The table covers 8 crystals that contain oxygen. Its columns give the mean nearest-neighbour distance and minimum direct gap, computed with TPSSh in VASP. Unlike the other values, the mean atomic mass is simply worked out from the formula.

```
crystal  structure  mean nearest-neighbour distance (Å)  mean atomic mass (u)  minimum direct gap (eV)
CaInAsO     P6_3mc                               2.3020                  61.5                    1.421
YInCO       P6_3mc                               2.2284                  57.9                    1.642
CsNbO3        P4mm                               2.1170                  54.8                    3.550
KNbO3         P4mm                               2.1006                  36.0                    3.329
CaAlAsO     P6_3mc                               2.0812                  39.5                    3.090
NaNbO3        P4mm                               2.0433                  32.8                    3.530
GaAgO2        R-3m                               2.0254                  52.4                    2.777
YAlCO       P6_3mc                               1.9998                  36.0                    2.848
```

- CaInAsO has the largest mean nearest-neighbour distance in the table, at 2.3020 Å. YAlCO has the smallest mean nearest-neighbour distance, at 1.9998 Å.
- Here mean atomic mass and mean nearest-neighbour distance mostly rise together. A higher mean atomic mass usually comes with a larger mean nearest-neighbour distance.
- Compare GaAgO2 and KNbO3. GaAgO2 has the higher mean atomic mass, 52.4 u against 36.0 u. But its mean nearest-neighbour distance, 2.0254 Å, is smaller than the 2.1006 Å of KNbO3.